The table below lists the work function and density of states near the Fermi level of 14 films with (110) faces. All values were calculated with r2SCAN in GPAW. Structural relaxation was not part of these runs. It had been done before, with PBEsol.

\begin{tabular}{lrrrr}
\hline
crystal & crystal structure & film & work function (eV) & DOS within 0.2 eV of the Fermi level (states/eV per atom) \\
\hline
Sc2TaNbGa4(110) & – & 8 Å, Ta at the surface & 3.8 & 0.6 \\
YAuPb(110) & half-Heusler & 11.9 Å & 3.9 & 0.4 \\
Al(110) & – & 7 Å, Al at the surface & 4.0 & 0.4 \\
Hf2Pd(110) & I4/mmm & 4.6 Å & 4.0 & 1.1 \\
HfRu(110) & CsCl type & 13.6 Å & 4.3 & 0.5 \\
TiCoCu2(110) & P4mm & 4.3 Å & 4.5 & 0.6 \\
TaAlCo2(110) & P4/mmm & 5.9 Å & 4.6 & 0.7 \\
BeAlB(110) & half-Heusler & 8.7 Å & 4.6 & 0.1 \\
Pt5Si4Ge(110) & – & 8 Å, Ge at the surface & 4.8 & 0.4 \\
CuTe(110) & rock salt & 5.7 Å & 4.8 & 0.7 \\
PtSi(110) & – & 8 Å, Si at the surface & 4.8 & 0.3 \\
Al2GaCo3(110) & P4/mmm & 8.0 Å & 4.9 & 0.6 \\
CoSi2(110) & fluorite & 9.4 Å & 5.0 & 0.5 \\
Au(110) & – & 13 Å, Au at the surface & 5.0 & 0.3 \\
\hline
\end{tabular}

For this set of crystals, knowing the density of states near the Fermi level says little about the work function. For the 3 crystals that contain silicon, the work function averages 4.9 eV. The others average 4.4 eV.